Comparing formation energy, lattice parameter a, density of states near the Fermi level and density across crystals of space group Cmmm that contain carbon

The table below lists the formation energy, lattice parameter a, density of states near the Fermi level and density of 15 crystals of space group Cmmm that contain carbon, and every value in it was calculated with r2SCAN in the unnamed plane-wave code.

```
crystal	formation energy (eV/atom)	a (Å)	DOS within 0.2 eV of the Fermi level (states/eV per atom)	density (g/cm³)
W4C3	0.0460	6.054	0.332	16.290
Hf4CN3	-1.7487	6.448	0.260	13.484
Hf4C3O	-1.5850	6.555	0.207	12.916
Ta3NbC4	-0.7287	6.323	0.321	12.736
Ta3VC4	-0.6783	6.209	0.358	12.521
TiTa3C4	-0.8599	6.262	0.290	12.185
Mo4C3	-0.0636	6.046	0.405	8.927
Zr3TaC4	-1.0199	6.571	0.195	8.350
Zr4CN3	-1.7635	6.535	0.291	7.061
Zr3NbC4	-0.9907	6.579	0.215	6.857
Zr4C3O	-1.5772	6.647	0.234	6.744
Zr3VC4	-0.8344	6.483	0.330	6.439
V4C3O	-0.9740	5.865	0.457	5.890
Ti4C3O	-1.5471	6.122	0.309	5.045
Ti4C3	-0.9641	6.119	0.444	4.690
```

Reading down the column, we find that the lattice parameter a is largest for Zr4C3O, at 6.647 Å, and smallest for V4C3O, at 5.865 Å. In most cases, the crystal with the higher density of states near the Fermi level of a pair is also the one whose lattice parameter a is smaller, so one property tends to fall as the other rises. An exception can be found in Zr3VC4 and TiTa3C4. With 0.330 states/eV per atom, Zr3VC4 has a higher density of states near the Fermi level than TiTa3C4 with 0.290 states/eV per atom, yet its lattice parameter a (6.483 Å) is larger than the lattice parameter a of TiTa3C4 (6.262 Å).